For 10 crystals that contain potassium, the table gives the maximum atomic spin moment and band gap on the k-point mesh as calculated with PBE+U in VASP 6.6.1. Zero stands for any gap under 0.1 eV. Mean atomic mass is fixed by the formula and is not a result of the calculations.

```
crystal	structure	mean atomic mass (u)	max. spin moment of an atom (μB)	gap on the k-point mesh (eV)
K2CrTlF6	Fm-3m	44.9	2.9	3.80
KFeP3O9	R3	23.7	3.8	3.72
KSrFeO3	Cmce	38.4	4.1	3.13
K2Fe4O7	P-31m	31.8	4.2	2.55
KLi6VO6	R-3m	16.3	0.0	2.08
Rb4K2Fe2O5	C2/m	47.1	3.6	1.77
K8CrO6	P6_3cm	30.7	2.0	1.64
K2Co6O7	Pnnm	36.3	2.6	1.50
KNb3Mn2O10	P4/mmm	36.7	4.7	0.95
K2Ta5CrO15	Cmmm	55.4	3.2	0.58
```

K2CrTlF6 tops the table in band gap on the k-point mesh with 3.80 eV, while K2Ta5CrO15 is at the bottom with 0.58 eV. In this table, mean atomic mass and band gap on the k-point mesh show no clear relation. The 4 crystals that contain iron have a mean band gap on the k-point mesh of 2.79 eV, the others one of 1.76 eV.